**Calculated basal-plane product of resistivity and mean free path and Drude plasma energy, crystals that contain tungsten**

The table lists the basal-plane product of resistivity and mean free path and Drude plasma energy of 15 crystals that contain tungsten. All values were calculated with r2SCAN in the unnamed plane-wave code.

```
crystal          basal-plane product of resistivity and mean free path (×10⁻¹⁶ Ω m²)  Drude plasma energy (eV)
Zr2WN3 (P-3m1)                                                                 6.621                     7.167
TaRhW2 (P4/mmm)                                                                6.645                     6.134
Ti2CuW (P4/mmm)                                                                7.740                     4.724
TaAl2W (P4/mmm)                                                                8.056                     6.443
MgPt2W (P4/mmm)                                                                9.216                     6.001
VWPC (R3m)                                                                    10.668                     4.051
TiW2N3 (P-6m2)                                                                10.727                     4.172
TaWC (P3m1)                                                                   11.597                     5.827
AlCo2W (P4/mmm)                                                               12.661                     4.848
W2SiB (P-6m2)                                                                 12.863                     4.686
HfWC2 (P-3m1)                                                                 14.453                     3.861
NbWSi4 (P4/mmm)                                                               17.275                     3.822
VWCN (P3m1)                                                                   38.994                     1.949
WSiGe (I4mm)                                                                  56.566                     2.610
WMoSi4 (P4/mmm)                                                               60.455                     2.473
```

Where the basal-plane product of resistivity and mean free path was larger, the Drude plasma energy was mostly lower. Not every pair followed it. AlCo2W had a larger basal-plane product of resistivity and mean free path than VWPC (12.661 ×10⁻¹⁶ Ω m² against 10.668 ×10⁻¹⁶ Ω m²), but a Drude plasma energy of 4.848 eV, which was higher than the 4.051 eV of VWPC. At the two ends of the range of basal-plane product of resistivity and mean free path stood WMoSi4 with 60.455 ×10⁻¹⁶ Ω m² and Zr2WN3 with 6.621 ×10⁻¹⁶ Ω m². The 4 crystals that contain silicon averaged 36.790 ×10⁻¹⁶ Ω m² in basal-plane product of resistivity and mean free path, while all other crystals averaged 12.489 ×10⁻¹⁶ Ω m².